Computed maximum shift of a host atom and outward shift of the neighbours of point defects in crystals that contain phosphorus

Below you will find maximum shift of a host atom and outward shift of the neighbours of 7 point defects in crystals that contain phosphorus. The numbers come from PBE calculations run in VASP.

```
crystal     crystal structure                                                      defect  max. shift of a host atom (Å)  mean outward shift of neighbours (Å)
In2AsP                    R3m                                 P vacancy, cell of 27 atoms                           0.70                                 −0.19
Al4As3P                    Cm            P-on-As antisite (site 2 of 4), cell of 32 atoms                           0.07                                 −0.06
Al2AsP                    R3m                 Al vacancy (next to 4 As), cell of 31 atoms                           0.24                                 −0.02
Mo3PC2                    R32                                Mo vacancy, cell of 23 atoms                           0.22                                  0.04
Al3GaAs2P2                 Pm  As-on-P antisite (next to 3 Al and 1 Ga), cell of 32 atoms                           0.07                                  0.07
GaInSbP                  P3m1           Sb-on-In antisite (site 1 of 3), cell of 36 atoms                           0.16                                  0.12
AlIn5P6                    Pm            In-on-P antisite (site 6 of 6), cell of 24 atoms                           0.32                                  0.19
```

There is no obvious pattern connecting outward shift of the neighbours with maximum shift of a host atom in the table. Taking the 3 crystals that contain indium as one group, their mean maximum shift of a host atom is 0.39 Å, while the rest of the table averages 0.15 Å.